## Mean nearest-neighbour distance, formation energy and density across crystals of space group R-3m

We calculate the mean nearest-neighbour distance, formation energy and density of 7 crystals of space group R-3m with PBE, using the unnamed plane-wave code, and collect the results in the table below. Only the mean atomic mass derives from the formula itself, not from the calculations.

```json
[
  {"crystal": "Ta2Nb3C5", "mean nearest-neighbour distance (Å)": 2.236, "formation energy (eV/atom)": -0.6344, "density (g/cm³)": 10.34, "mean atomic mass (u)": 70.07},
  {"crystal": "Mn2GaTlCo4", "mean nearest-neighbour distance (Å)": 2.446, "formation energy (eV/atom)": 0.0798, "density (g/cm³)": 10.05, "mean atomic mass (u)": 77.46},
  {"crystal": "Ni2Cu3", "mean nearest-neighbour distance (Å)": 2.523, "formation energy (eV/atom)": 0.0086, "density (g/cm³)": 8.95, "mean atomic mass (u)": 61.60},
  {"crystal": "GeSb2Se4", "mean nearest-neighbour distance (Å)": 2.799, "formation energy (eV/atom)": -0.0242, "density (g/cm³)": 6.01, "mean atomic mass (u)": 90.29},
  {"crystal": "In6As", "mean nearest-neighbour distance (Å)": 2.726, "formation energy (eV/atom)": 0.1307, "density (g/cm³)": 5.28, "mean atomic mass (u)": 109.12},
  {"crystal": "Mg3Zn2O5", "mean nearest-neighbour distance (Å)": 2.132, "formation energy (eV/atom)": -2.1198, "density (g/cm³)": 4.79, "mean atomic mass (u)": 28.37},
  {"crystal": "CaNi4S8", "mean nearest-neighbour distance (Å)": 2.328, "formation energy (eV/atom)": -0.4841, "density (g/cm³)": 3.36, "mean atomic mass (u)": 40.87}
]
```

The mean atomic mass and the mean nearest-neighbour distance follow a common tendency, with a higher mean atomic mass generally going with a larger mean nearest-neighbour distance. Ta2Nb3C5 departs from this trend: its mean atomic mass is higher than that of Ni2Cu3 (70.07 u against 61.60 u), yet its mean nearest-neighbour distance is smaller (2.236 Å against 2.523 Å). With 2.799 Å, GeSb2Se4 tops the table in mean nearest-neighbour distance, and Mg3Zn2O5 comes last with 2.132 Å.